Calculated change in volume per atom and density of states near the Fermi level of point defects in crystals that contain selenium

This page gives calculated change in volume per atom and density of states near the Fermi level for 7 point defects in crystals that contain selenium. The calculations were done in VASP at the PBE level.

| crystal | crystal structure | defect | change in volume (%) | DOS within 0.4 eV of the Fermi level (states/eV per atom) |
|---|---|---|---|---|
| PdPtTe2Se2 | Pm | P-doped, cell of 24 atoms | −1.54 | 0.361 |
| CdPd5Se | P4/mmm | 5% Pt | 0.05 | 0.383 |
| GaInSe2 | P4/mmm | P-doped, cell of 32 atoms | −0.72 | 0.389 |
| Cu2SeO | P-4m2 | 25% F | 2.27 | 0.416 |
| ZrSe | NiAs type | Pb-doped, cell of 36 atoms | 2.51 | 0.473 |
| LuSe | rock salt | Y-doped, cell of 32 atoms | 0.49 | 0.500 |
| PdSe2 | Pa-3 | Bi-doped, cell of 24 atoms | 1.66 | 0.549 |

In terms of change in volume per atom, P-doped PdPtTe2Se2 sits at the low end with −1.54 % and Pb-doped ZrSe at the high end with 2.51 %. There is a rough trend that the density of states near the Fermi level is higher where the change in volume per atom is larger. Cu2SeO with 25% F and Y-doped LuSe go the other way. Although the change in volume per atom of Cu2SeO with 25% F (2.27 %) is larger than that of Y-doped LuSe (0.49 %), the density of states near the Fermi level of Cu2SeO with 25% F (0.416 states/eV per atom) is lower than that of Y-doped LuSe (0.500 states/eV per atom).